For 15 crystals that contain carbon we have calculated the density of states near the Fermi level, minimum optical phonon frequency, formation energy and maximum zone-centre phonon frequency without LO shift with HSE06, using the unnamed plane-wave code, and the results are collected in the following table.

| crystal | structure | DOS within 0.2 eV of the Fermi level (states/eV per atom) | min. optical phonon at Γ (cm⁻¹) | formation energy (eV/atom) | max. phonon at Γ, no LO shift (cm⁻¹) |
|---|---|---|---|---|---|
| In4C3 | R-3m | 0.01 | 67.62 | 0.9659 | 555 |
| Zr2GaC | P6_3/mmc | 0.23 | 69.04 | −0.8820 | 587 |
| Ta2NbSiC4 | P3m1 | 0.17 | 71.01 | −0.0276 | 757 |
| V2W3C5 | P-6m2 | 0.35 | 76.84 | −0.1772 | 765 |
| Ta2W3C5 | P-6m2 | 0.32 | 81.41 | −0.2267 | 745 |
| VMoSi2C4 | P3m1 | 0.29 | 94.84 | 0.0615 | 847 |
| HfTa3CN3 | Pm-3m | 0.38 | 104.02 | −1.0832 | 602 |
| W3Mo2C5 | P-6m2 | 0.12 | 104.09 | −0.2034 | 767 |
| V2GaC | R3m | 0.42 | 128.11 | −0.6276 | 708 |
| V2GaC | R-3m | 0.42 | 129.95 | −0.5591 | 727 |
| HfNb3CN3 | Pm-3m | 0.42 | 135.09 | −1.1358 | 575 |
| Hf2TaC3 | I4/mmm | 0.17 | 143.21 | −0.9792 | 679 |
| HfV3C4 | Pm-3m | 0.41 | 184.18 | −0.5067 | 837 |
| Zr3C2N | I4/mmm | 0.17 | 190.01 | −1.3411 | 617 |
| Ti3C2N | I4/mmm | 0.19 | 267.78 | −1.3362 | 693 |

The 5 crystals that contain vanadium have a mean density of states near the Fermi level of 0.38 states/eV per atom, while the remaining ones average 0.22 states/eV per atom. In this table, the formation energy and the density of states near the Fermi level show no clear relation to each other.